### Crystals that contain germanium: calculated volume per atom, net spin moment per atom and band gap on the k-point mesh

We calculate the volume per atom, net spin moment per atom and band gap on the k-point mesh of 11 crystals that contain germanium with PBE+U, using VASP 6.6.1, and collect the results in the table below. Gaps under 0.1 eV are given as zero.

| crystal | structure | volume per atom (Å³) | net moment per atom (μB) | gap on the k-point mesh (eV) |
|---|---|---|---|---|
| VMnGeO4 | I2_12_12_1 | 11.6 | 0.0 | 0.2 |
| Eu2Cu4Si3Ge | P4mm | 17.5 | 0.0 | 0.0 |
| EuZnGe | P6_3/mmc | 24.4 | 2.4 | 0.0 |
| Gd4Co7Ge6 | Im-3m | 16.2 | 1.7 | 0.0 |
| MgMnGe2O6 | C2/c | 11.8 | 0.0 | 1.5 |
| LiGdGeO4 | Pnma | 13.5 | 1.0 | 3.6 |
| BaMnGe2O7 | Cmcm | 15.0 | 0.0 | 0.8 |
| K2Co2Ge2O7 | Ama2 | 15.4 | 0.0 | 2.3 |
| Gd2Ni3Ge5 | Ibam | 16.9 | 0.0 | 0.0 |
| KCoGe2O6 | C2/c | 13.0 | 0.0 | 1.6 |
| Eu2Re15Ge2 | R-3m | 17.2 | 0.7 | 0.0 |

The mean band gap on the k-point mesh is 1.7 eV for the 6 crystals that contain oxygen and 0.0 eV for the rest. As the volume per atom rises, the band gap on the k-point mesh tends to fall.

The tendency breaks for K2Co2Ge2O7 and VMnGeO4. With 15.4 Å³ against 11.6 Å³, the volume per atom of K2Co2Ge2O7 is larger, yet its band gap on the k-point mesh (2.3 eV) is larger than that of VMnGeO4 (0.2 eV). LiGdGeO4 likewise departs from the pattern when you set it beside MgMnGe2O6. Its volume per atom is larger (13.5 Å³ versus 11.8 Å³), but its band gap on the k-point mesh is larger, with 3.6 eV against 1.5 eV.

Keep in mind that the calculations say nothing about whether each crystal can actually be made, and some exist only on paper.